Values of minimum direct gaps in crystals of space group P6_3mc

Using VASP 6.6.1 and HSE03, we obtained the minimum direct gaps of 9 crystals of space group P6_3mc, listed in the table that follows. Structural relaxation was carried out separately, with PBE, ahead of these calculations. The mean atomic mass in the table is not a calculated quantity. It follows directly from the chemical formula.

\begin{tabular}{lrr}
\hline
crystal & minimum direct gap (eV) & mean atomic mass (u) \\
\hline
AlPO4 & 6.76 & 20.3 \\
GeSiC2 & 3.99 & 31.2 \\
TiSiC2 & 1.51 & 25.0 \\
HfSiO4 & 6.05 & 45.1 \\
HfSi2C3 & 1.54 & 45.1 \\
HfC & 1.24 & 95.3 \\
TiSi2C3 & 1.76 & 23.3 \\
AlSbO4 & 4.09 & 35.5 \\
ZrSi2C3 & 1.16 & 30.6 \\
\hline
\end{tabular}

At the top end of the minimum direct gap values sits AlPO4 with 6.76 eV. At the bottom end is ZrSi2C3 with 1.16 eV. We find no clear relation between the minimum direct gap and the mean atomic mass in this table.